## Notes on films that contain titanium: surface energy, work function, density of states near the Fermi level and mean nearest-neighbour distance

We look at 10 films that contain titanium in this table. The surface energy, work function, density of states near the Fermi level and mean nearest-neighbour distance were calculated with PBEsol, using VASP 6.6.1.

| crystal | crystal structure | film | surface energy (J/m²) | work function (eV) | DOS within 0.2 eV of the Fermi level (states/eV per atom) | mean nearest-neighbour distance (Å) |
|---|---|---|---|---|---|---|
| TiRuO4(001) | P2_1/c | 9.7 Å | 1.334 | 5.60 | 0.389 | 1.8682 |
| TiWSi4(010) | Amm2 | 5.0 Å | 2.126 | 4.73 | 0.559 | 2.5316 |
| TiCoSi(100) | Pnma | 6.1 Å | 2.877 | 4.70 | 0.895 | 2.2837 |
| Ti2Ta2Nb2C3(001) | C2/m | 14.5 Å | 2.694 | 4.54 | 0.678 | 2.1210 |
| Ti3Ag(0001) | P6_3/mmc | 4.8 Å | 1.860 | 4.28 | 1.837 | 2.7421 |
| TiAl3Cu(11-20) | P3m1 | 8.3 Å | 1.458 | 4.16 | 0.717 | 2.5561 |
| HfTi2N3(10-10) | P-3m1 | 5.3 Å | 3.004 | 4.13 | 0.526 | 1.9463 |
| ZrTi2(11-20) | P-6m2 | 4.7 Å | 1.834 | 3.71 | 1.712 | 2.7149 |
| TiAl(11-20) | WC type | 7.1 Å | 1.707 | 3.46 | 0.910 | 2.7128 |
| ZrTiNbN3(110) | I4mm | 4.4 Å | 1.443 | 2.95 | 0.545 | 2.1082 |

In most cases a higher density of states near the Fermi level goes with a larger mean nearest-neighbour distance. Take TiCoSi(100) and TiWSi4(010). The density of states near the Fermi level of TiCoSi(100) is higher, 0.895 states/eV per atom against 0.559 states/eV per atom. But its mean nearest-neighbour distance is smaller, 2.2837 Å against 2.5316 Å. The largest mean nearest-neighbour distance belongs to Ti3Ag(0001) (2.7421 Å). The smallest mean nearest-neighbour distance belongs to TiRuO4(001) (1.8682 Å).